For 9 films with (11-20) faces that contain phosphorus, we collect here the mean nearest-neighbour distance, surface energy, work function and density of states near the Fermi level as obtained from r2SCAN calculations carried out in the unnamed plane-wave code.

| crystal | crystal structure | film | mean nearest-neighbour distance (Å) | surface energy (J/m²) | work function (eV) | DOS within 0.2 eV of the Fermi level (states/eV per atom) |
|---|---|---|---|---|---|---|
| SrPdP(11-20) | P6_3/mmc | 8.2 Å | 2.5916 | 1.12 | 3.52 | 0.622 |
| Hf4BiAsP2(11-20) | P-6m2 | 9.3 Å | 2.5611 | 1.64 | 4.02 | 0.360 |
| Ta2AsP(11-20) | P-6m2 | 5.0 Å | 2.5308 | 2.11 | 4.49 | 0.492 |
| HfP(11-20) | P6_3/mmc | 9.1 Å | 2.5135 | 1.85 | 3.92 | 0.460 |
| TaNb2P3(11-20) | P-6m2 | 10.0 Å | 2.4937 | 2.56 | 4.04 | 0.443 |
| GaInP2(11-20) | R-3m | 7.5 Å | 2.4192 | 0.49 | 4.92 | 0.204 |
| MoP(11-20) | WC type | 8.0 Å | 2.4095 | 2.62 | 4.54 | 0.886 |
| VP(11-20) | NiAs type | 12.4 Å | 2.3359 | 2.04 | 4.61 | 0.820 |
| TiWPC(11-20) | R3m | 4.7 Å | 2.1885 | 2.02 | 4.41 | 0.518 |

Crystals with a larger work function tend to have a smaller mean nearest-neighbour distance. An example of an exception is provided by GaInP2(11-20) and TiWPC(11-20). The work function is larger for GaInP2(11-20) (4.92 eV) than for TiWPC(11-20) (4.41 eV), but the mean nearest-neighbour distance is larger for GaInP2(11-20), at 2.4192 Å against 2.1885 Å. At one end of the range stands GaInP2(11-20), with a work function of 4.92 eV, and at the other SrPdP(11-20), with 3.52 eV.